Computed maximum zone-centre phonon frequency without LO shift and shear modulus for crystals of space group Cmm2 that contain oxygen

Below are maximum zone-centre phonon frequency without LO shift and shear modulus of 11 crystals of space group Cmm2 that contain oxygen. The values come from MACE-MPA-0 calculations run in MACE.

```
crystal     max. phonon at Γ, no LO shift (cm⁻¹)  shear modulus (GPa)
HfSi2GeO8                                    894               150.65
HfWGe2O8                                     733                96.86
Hf2VMoO8                                     725                79.70
HfSiSn2O8                                    789               107.73
Hf2VRuO8                                     695                78.64
Ti2GeSnO8                                    761                99.94
Hf2SiGeO8                                    829               118.06
LuHf2NbO8                                    759                89.34
Hf2GeSnO8                                    756                97.13
ZrTi2Pb3O9                                   765                33.13
Zr2GeSnO8                                    736                87.86
```

HfSi2GeO8 has the highest maximum zone-centre phonon frequency without LO shift, 894 cm⁻¹. Hf2VRuO8 has the lowest, 695 cm⁻¹. A higher maximum zone-centre phonon frequency without LO shift generally goes with a higher shear modulus, though not in every case.

ZrTi2Pb3O9 and HfWGe2O8 break the pattern. Maximum zone-centre phonon frequency without LO shift: 765 cm⁻¹ for ZrTi2Pb3O9, 733 cm⁻¹ for HfWGe2O8. Shear modulus: 33.13 GPa for ZrTi2Pb3O9, 96.86 GPa for HfWGe2O8, so the shear modulus of ZrTi2Pb3O9 is lower. Similar maximum zone-centre phonon frequency without LO shift does not mean similar shear modulus. LuHf2NbO8: 759 cm⁻¹, 89.34 GPa. ZrTi2Pb3O9: 765 cm⁻¹, 33.13 GPa. The series Ti2GeSnO8 761 cm⁻¹, Zr2GeSnO8 736 cm⁻¹, Hf2GeSnO8 756 cm⁻¹ shows no steady trend in maximum zone-centre phonon frequency without LO shift. For the 3 crystals that contain silicon, the mean maximum zone-centre phonon frequency without LO shift comes to 837 cm⁻¹. The other crystals give 741 cm⁻¹.